**Mean nearest-neighbour distance and maximum zone-centre phonon frequency without LO shift of crystals of space group Imm2: calculated values**

The table lists the mean nearest-neighbour distance and maximum zone-centre phonon frequency without LO shift of 7 crystals of space group Imm2, as calculated with PET-MAD-S 1.6 in UPET.

| crystal | mean nearest-neighbour distance (Å) | max. phonon at Γ, no LO shift (cm⁻¹) |
|---|---|---|
| Sc2Ga3Sb5 | 2.699 | 246.29 |
| AlGa4Sb5 | 2.659 | 315.88 |
| Ga5As4P | 2.420 | 344.00 |
| TaNbAsP | 2.550 | 356.02 |
| AlGa2SbP2 | 2.430 | 406.55 |
| AlGaInP3 | 2.403 | 427.98 |
| Al5As3P2 | 2.405 | 434.16 |

The highest maximum zone-centre phonon frequency without LO shift in the table is found for Al5As3P2 (434.16 cm⁻¹), the lowest for Sc2Ga3Sb5 (246.29 cm⁻¹). Where the mean nearest-neighbour distance is larger, the maximum zone-centre phonon frequency without LO shift is mostly lower. An exception is found in TaNbAsP and Ga5As4P: the mean nearest-neighbour distance of TaNbAsP is larger (2.550 Å against 2.420 Å), yet its maximum zone-centre phonon frequency without LO shift is higher (356.02 cm⁻¹ against 344.00 cm⁻¹). A mean maximum zone-centre phonon frequency without LO shift of 396.14 cm⁻¹ is found for the 4 crystals that contain aluminium, compared with 315.44 cm⁻¹ for the rest.